**Longitudinal speed of sound and shear modulus, crystals that contain germanium**

Listed below are 10 crystals that contain germanium. Their longitudinal speed of sound and shear modulus were calculated in VASP with r2SCAN.

```
crystal,structure,longitudinal speed of sound (km/s),shear modulus (GPa)
TiGe2O6,C2,3.60,16.45
LaGe3,Cu3Au type,4.33,41.14
SiGe,P3m1,6.54,62.40
SiGe,Pmma,6.60,62.97
ThRu2Ge2,I4/mmm,5.04,77.87
Si3Ge2C,Cmc2_1,7.68,88.73
Nb4Co4SiGe3,P-43m,6.65,111.36
WSiGe,I4mm,6.41,182.58
Ge2SiN4,spinel,9.81,213.28
GeC3,P-4m2,10.60,242.81
```

Of all entries, GeC3 has the highest shear modulus and TiGe2O6 the lowest shear modulus, with 242.81 GPa and 16.45 GPa. Mostly, a crystal with a higher shear modulus also has a higher longitudinal speed of sound. Against the trend, ThRu2Ge2 has a higher shear modulus than SiGe (P3m1), 77.87 GPa against 62.40 GPa, while its longitudinal speed of sound of 5.04 km/s is lower than the 6.54 km/s of SiGe (P3m1).